## Calculated maximum atomic spin moments of crystals that contain chromium

Calculations with LDA in Quantum ESPRESSO provided the maximum atomic spin moments of 14 crystals that contain chromium, which are summarized in the table below. Note on the table: the mean atomic mass follows from the formula and is not an output of the calculations.

| crystal | max. spin moment of an atom (μB) | mean atomic mass (u) |
|---|---|---|
| Cr2O3 (R-3c) | 1.9 | 30.40 |
| Cr2Co2SiGe (P-6m2) | 0.8 | 53.76 |
| CrCoAs (P4/nmm) | 1.7 | 61.95 |
| Cr2MoO9 (P4/mmm) | 0.1 | 28.66 |
| Cr2F5 (C2/c) | 2.8 | 28.43 |
| TaCrC2 (P4/mmm) | 1.2 | 64.24 |
| MnCrGe2 (Heusler) | 1.4 | 63.05 |
| CrCoSi (P6_3/mmc) | 0.0 | 46.34 |
| LiNbCrO4 (Imma) | 2.0 | 30.83 |
| MnCr2O4 (I4_1md) | 3.5 | 31.85 |
| Cr3Te (Fm-3m) | 1.4 | 70.90 |
| CrCdFeCo (F-43m) | 2.6 | 69.80 |
| CrCo2Si (Heusler) | 1.8 | 49.49 |
| RbCr2O6 (Fd-3m) | 0.4 | 31.72 |

No clear connection between the maximum atomic spin moment and the mean atomic mass can be seen in these data. Among these crystals, MnCr2O4 has the largest maximum atomic spin moment (3.5 μB), while CrCoSi has the smallest (0.0 μB).